**Crystals of space group I2_12_12_1: transverse speed of sound and lattice parameter a**

This report covers 6 crystals of space group I2_12_12_1. Their transverse speed of sound and lattice parameter a were obtained from r2SCAN calculations carried out with VASP. These results do not establish that all of the crystals can be made. Some of them have so far existed only on paper.

```
crystal   transverse speed of sound (km/s)   a (Å)
MgGeAsP                               3.00  5.8109
AlGaSbAs                              2.87  5.9203
SiSn                                  3.03  5.9815
AlGaBiAs                              2.43  6.0170
CdSiSbAs                              2.37  6.0720
MgGeSbAs                              2.37  6.1148
```

The transverse speed of sound and the lattice parameter a broadly run against each other here. Where the transverse speed of sound is higher, the lattice parameter a is mostly smaller. An example that breaks the trend is SiSn, which has a higher transverse speed of sound than MgGeAsP (3.03 km/s and 3.00 km/s) but a lattice parameter a that is larger (5.9815 Å and 5.8109 Å). For the 3 crystals that contain antimony, the transverse speed of sound averages 2.54 km/s, compared with 2.82 km/s for all the others.